## Table of density, mean nearest-neighbour distance, lattice parameter c and formation energy for crystals of the NiAs type that contain tin

Using UPET with PET-MAD-S 1.6, the density, mean nearest-neighbour distance, lattice parameter c and formation energy were computed for 7 crystals of the NiAs type that contain tin. The table below summarises the results.

\begin{tabular}{lrrrr}
\hline
crystal & density (g/cm³) & mean nearest-neighbour distance (Å) & c (Å) & formation energy (eV/atom) \\
\hline
PtSn & 12.86 & 2.75 & 5.4795 & -0.6056 \\
AgSn & 8.11 & 2.84 & 5.5685 & 0.1084 \\
AuSn & 11.42 & 2.84 & 5.6018 & -0.1197 \\
InSn & 6.72 & 3.08 & 6.5687 & 0.1253 \\
SiSn & 5.31 & 2.84 & 6.8015 & 0.5434 \\
GeSn & 6.47 & 2.91 & 6.8892 & 0.3316 \\
SnS & 5.00 & 2.93 & 7.1123 & -0.3574 \\
\hline
\end{tabular}

- No crystal in the table exceeded PtSn in density (12.86 g/cm³), and none fell below SnS (5.00 g/cm³).
- A smaller lattice parameter c was usually found in the crystals whose density was higher.
- This tendency did not hold for AuSn and AgSn. Although AuSn had the higher density (11.42 g/cm³ against 8.11 g/cm³), its lattice parameter c of 5.6018 Å was larger than the 5.5685 Å of AgSn.